The following table gives the substitution energy, change in volume per atom and distance to the site's neighbours of 10 point defects in crystals that contain aluminium, as calculated in SevenNet with SevenNet-0+D3(BJ).

```
crystal       crystal structure                      defect  substitution energy (eV)  change in volume (%)  mean distance to neighbours (Å)
Al2Ga3InN6                   Cm   P-doped, cell of 24 atoms                     3.032                  5.33                             2.32
AlBiO3                      R3c  Hg-doped, cell of 40 atoms                     8.594                  3.91                             2.30
AlN                 zinc blende   P-doped, cell of 54 atoms                     4.501                  2.71                             2.21
InAlSb2                     R3m  Pb-doped, cell of 28 atoms                     0.506                  2.64                             2.99
ScAlN2                     C2/m   S-doped, cell of 48 atoms                     1.270                  2.06                             2.36
CsAlO2                    Fd-3m  Zn-doped, cell of 32 atoms                     6.015                  1.66                             1.95
Al5GaN6                    P31m   O-doped, cell of 36 atoms                    −2.211                  0.74                             2.00
Al5GaAs6                   P3m1  Zn-doped, cell of 36 atoms                     0.495                  0.17                             2.47
Sc2AlN3                   P-3m1   O-doped, cell of 24 atoms                    −3.013                 −1.14                             2.19
Al3In2Sb2As3                R3m  Si-doped, cell of 30 atoms                     0.616                 −1.31                             2.52
```

The substitution energy ranges from −3.013 eV for O-doped Sc2AlN3 to 8.594 eV for Hg-doped AlBiO3. In most cases, a higher substitution energy goes together with a larger change in volume per atom. Compare Si-doped Al3In2Sb2As3 and O-doped Al5GaN6: the substitution energy is higher for Si-doped Al3In2Sb2As3 (0.616 eV as opposed to −2.211 eV), yet the change in volume per atom of Si-doped Al3In2Sb2As3 is smaller, at −1.31 % against 0.74 %.